# Computed values: band gap and effective electron mass of crystals of four elements

VASP was used with r2SCAN to calculate the band gap and effective electron mass of 13 crystals of four elements. The table gives the results. The structures used here come from an earlier relaxation with PBE. The mean atomic mass was worked out from the formula. The calculations did not produce it.

```
crystal	structure	band gap (eV)	electron mass (mₑ)	mean atomic mass (u)
LaLuAl2O6	R32	5.50	1.6	46.4
LaYAl2O6	R32	5.11	1.3	37.8
Al2GaBN4	P3m1	3.69	0.3	23.8
LaAl2BiO6	R3	3.66	0.4	49.8
BaZrAl2O6	R32	3.51	1.0	37.9
ScInGe2O7	C2	3.35	0.4	37.9
Al3Ga2BN6	P3m1	3.25	0.3	26.3
BaHfAl2O6	P4/mmm	2.42	0.6	46.6
Na2TaNbO6	P4/m	2.33	0.5	41.6
Na2BiSbO4	C2	1.50	0.4	55.1
MgZn2Cd3O6	Cm	0.73	0.2	49.0
Zr2HfTiSe8	P-4m2	0.37	0.2	86.7
Sb4TeSeO4	C2/m	0.32	0.2	75.8
```

Averaged over the 3 crystals that contain lanthanum, the effective electron mass is 1.1 mₑ. Averaged over the others, it is 0.4 mₑ. The effective electron mass tends to follow the band gap. It is mostly larger where the band gap is larger. Al2GaBN4 is an exception. Its band gap is larger than that of BaHfAl2O6, 3.69 eV against 2.42 eV. Yet its effective electron mass is smaller, 0.3 mₑ against 0.6 mₑ. The tendency fails for Al3Ga2BN6 and Na2BiSbO4 too. With 3.25 eV against 1.50 eV, Al3Ga2BN6 has the larger band gap. Its effective electron mass, 0.3 mₑ, is smaller than the 0.4 mₑ found for Na2BiSbO4.

The calculations cover crystals that may not all be makeable. Some exist only on paper.